The table lists the density and volume per atom of 20 crystals of space group R-3m, calculated with PBE in the unnamed plane-wave code. Unlike the other columns, the mean atomic mass follows directly from the formula.

| crystal | mean atomic mass (u) | density (g/cm³) | volume per atom (Å³) |
|---|---|---|---|
| SiC2 | 17.37 | 3.2 | 8.9 |
| Ga2B3 | 34.38 | 5.4 | 10.6 |
| MgB2 | 15.31 | 2.3 | 11.1 |
| Be3GeF2 | 22.94 | 3.3 | 11.5 |
| Al3BN2 | 19.96 | 2.6 | 12.6 |
| LiAl5B | 21.81 | 2.4 | 15.3 |
| Zr2Si3 | 53.34 | 4.9 | 17.9 |
| Si2S3 | 30.47 | 2.6 | 19.1 |
| Al2As3 | 55.75 | 4.8 | 19.4 |
| Mg2Si3 | 26.57 | 2.2 | 19.8 |
| Ga3As | 71.02 | 5.8 | 20.4 |
| Y3F2 | 60.94 | 4.9 | 20.7 |
| Zr2WGe2 | 102.31 | 7.7 | 22.2 |
| Be3I2 | 56.17 | 4.0 | 23.3 |
| BaPdMo2 | 108.91 | 7.0 | 26.0 |
| Cd2Se3 | 92.35 | 5.9 | 26.0 |
| Ga2Sb3 | 100.95 | 6.3 | 26.4 |
| In | 114.82 | 6.7 | 28.5 |
| Rb2ClF | 56.35 | 3.1 | 30.0 |
| KLa | 89.00 | 3.2 | 46.1 |

As a rule, a larger volume per atom goes with a higher mean atomic mass in this table. Compare Rb2ClF and Zr2WGe2: the volume per atom is 30.0 Å³ against 22.2 Å³, the mean atomic mass 56.35 u against 102.31 u, so Rb2ClF combines a larger volume per atom with a mean atomic mass that is lower. The volume per atom ranges from 8.9 Å³ for SiC2 to 46.1 Å³ for KLa. The volume per atom averages 12.4 Å³ over the 4 crystals that contain boron and 22.9 Å³ over all others.